## The density and volume per atom of selected crystals that contain selenium, as calculated

What follows is a table of density and volume per atom for 10 crystals that contain selenium, computed with VASP 6.6.1 at the PBEsol level. The mean atomic mass listed here follows from the formula and is therefore independent of the calculations.

```
crystal      structure  density (g/cm³)  volume per atom (Å³)  mean atomic mass (u)
Hg4PbTe4Se         R3m            7.495                 35.42                   160
Hg4Te3Se          Pmm2            7.917                 33.14                   158
CdHg3Se4           R3m            7.417                 28.83                   129
Zn2HgTe2Se        P3m1            6.537                 28.17                   111
ZnCdTeSe          P3m1            5.685                 28.07                    96
Hg6Te5Se          Cmmm           10.043                 26.46                   160
Ge2BiSb3Se8         Pm            6.092                 26.31                    97
Pd4Bi4TeSe3         R3            9.903                 22.72                   136
CoAuSe2           Amm2            8.194                 20.97                   103
Li2TaOsSe6          R3            7.243                 19.69                    86
```

The density is highest for Hg6Te5Se, with 10.043 g/cm³, and lowest for ZnCdTeSe, with 5.685 g/cm³. In general, the mean atomic mass follows the density: where the density is higher, the mean atomic mass is usually higher too.

One departure from this trend is Pd4Bi4TeSe3: its density of 9.903 g/cm³ is higher than that of Hg4PbTe4Se (7.495 g/cm³), yet its mean atomic mass, 136 u, is lower than the 160 u of Hg4PbTe4Se. Even with heavier atoms, Hg4PbTe4Se ends up less dense than Pd4Bi4TeSe3, because its volume per atom of 35.42 Å³ exceeds the 22.72 Å³ of Pd4Bi4TeSe3 by enough to compensate. Since density is simply mean atomic mass over volume per atom, nothing else is needed to explain this. Another case of this kind involves CoAuSe2 and CdHg3Se4. With 8.194 g/cm³, the density of CoAuSe2 is higher than the 7.417 g/cm³ found for CdHg3Se4, and yet the mean atomic mass of CoAuSe2 (103 u) is lower than that of CdHg3Se4 (129 u). Although the atoms of CdHg3Se4 are heavier on average than those of CoAuSe2, CdHg3Se4 has the lower density. Density is the mean atomic mass divided by the volume per atom, and the volume per atom of CdHg3Se4, 28.83 Å³, is larger than the 20.97 Å³ of CoAuSe2, which is enough to explain the result.

It should be kept in mind that calculations like these cannot tell whether all of the crystals can be made, and some of them have so far existed only on paper.